### Summary of density and mean nearest-neighbour distance in crystals of three elements

Using GPAW with r2SCAN, we computed density and mean nearest-neighbour distance for 9 crystals of three elements. The values follow. The mean atomic mass is not a calculated result but follows from the formula.

| crystal | mean atomic mass (u) | density (g/cm³) | mean nearest-neighbour distance (Å) |
|---|---|---|---|
| LiAlO2 (R3m) | 16.48 | 3.1 | 1.8883 |
| TiNbSi4 (F222) | 42.19 | 4.9 | 2.5403 |
| TaNbO5 (P2/m) | 50.55 | 4.9 | 1.8460 |
| MgSnN2 (R3m) | 42.76 | 5.1 | 2.0410 |
| Ga2HgSe4 (I-4) | 93.70 | 5.9 | 2.4625 |
| ScAgSn (half-Heusler) | 90.51 | 6.6 | 2.8061 |
| HgPbTe2 (P-4m2) | 165.75 | 6.6 | 2.9391 |
| SrBi2O6 (P-31m) | 66.84 | 6.9 | 2.1582 |
| SrGa2Pd2 (I4/mmm) | 87.98 | 7.2 | 2.6942 |

Broadly, a crystal with a higher mean atomic mass also has a larger mean nearest-neighbour distance. One case against the tendency is TaNbO5 versus TiNbSi4: mean atomic mass 50.55 u against 42.19 u, but mean nearest-neighbour distance 1.8460 Å against 2.5403 Å, so the mean nearest-neighbour distance of TaNbO5 is smaller. HgPbTe2 shows the largest mean nearest-neighbour distance here (2.9391 Å), while TaNbO5 shows the smallest (1.8460 Å).